# Films with (010) faces: calculated band gap and electron affinity

Below are 8 films with (010) faces. For each one, VASP 6.6.1 calculations at the TPSS level give the band gap and electron affinity shown. You start from structures that were already relaxed with r2SCAN.

```
crystal        crystal structure    film  band gap (eV)  electron affinity (eV)
RbK2Cl3(010)                Immm   9.5 Å            5.2                     0.9
Li5AlO4(010)                Pmmn   6.4 Å            3.3                     1.4
CaLiN(010)                  Pnma   5.4 Å            0.7                     2.5
MgZn2Se3(010)               Imm2  12.2 Å            2.2                     3.9
Cd2TeSe(010)              Pmn2_1   8.9 Å            1.5                     4.0
Al2InSb3(010)               Imm2  20.0 Å            0.6                     4.1
In3SbAsP(010)               Imm2   6.6 Å            0.2                     4.4
GeSnO4(010)                 Cmmm   6.6 Å            1.6                     6.1
```

GeSnO4(010) has the largest electron affinity in the table, 6.1 eV, and RbK2Cl3(010) has the smallest, 0.9 eV. Sort the table by band gap, and the electron affinity mostly decreases along it. The tendency breaks for GeSnO4(010) and CaLiN(010). With 1.6 eV against 0.7 eV, the band gap of GeSnO4(010) is larger, yet its electron affinity (6.1 eV) is larger than that of CaLiN(010) (2.5 eV).